**Calculated elastic constant C44 and Poisson's ratio of crystals of three elements**

Calculations with PET-OMat-S+D3(BJ), carried out in UPET, provided the elastic constant C44 and Poisson's ratio of the 19 crystals of three elements given in the table.

```
crystal      structure  C44 (GPa)  Poisson's ratio
Hf3SeS5             R3         11            0.223
GaAlN2            P3m1        100            0.243
Sr6GeO8          Fm-3m         52            0.246
RbMgSb          P4/nmm          9            0.258
YPS4               I-4         19            0.261
TiCoAs    half-Heusler         94            0.278
In3As2P         P6_3mc         22            0.296
In2TeSe          P-6m2          8            0.299
Ge3SeS5           P3m1          7            0.301
In4Sb3P          P-43m         28            0.311
Y2ZnS4          spinel         32            0.328
Hf3Si3N8          R-3m         64            0.346
Cd2AsI            P3m1          4            0.357
HgCdTe2           P3m1         11            0.359
Hg2TeSe            R3m         11            0.362
Cd3Te2Se          P3m1         11            0.365
Mg3TeSe2         I-4m2         18            0.368
Mg2TeS            P3m1         11            0.371
HfSiC2          P6_3mc         21            0.372
```

With 0.372, HfSiC2 has the highest Poisson's ratio of all crystals in the table, whereas the Poisson's ratio of Hf3SeS5 is lowest, at 0.223. The Poisson's ratio does not follow the elastic constant C44 in any clear way for these crystals. The 6 crystals that contain tellurium have a mean Poisson's ratio of 0.354, whereas the mean for the remaining crystals is 0.294.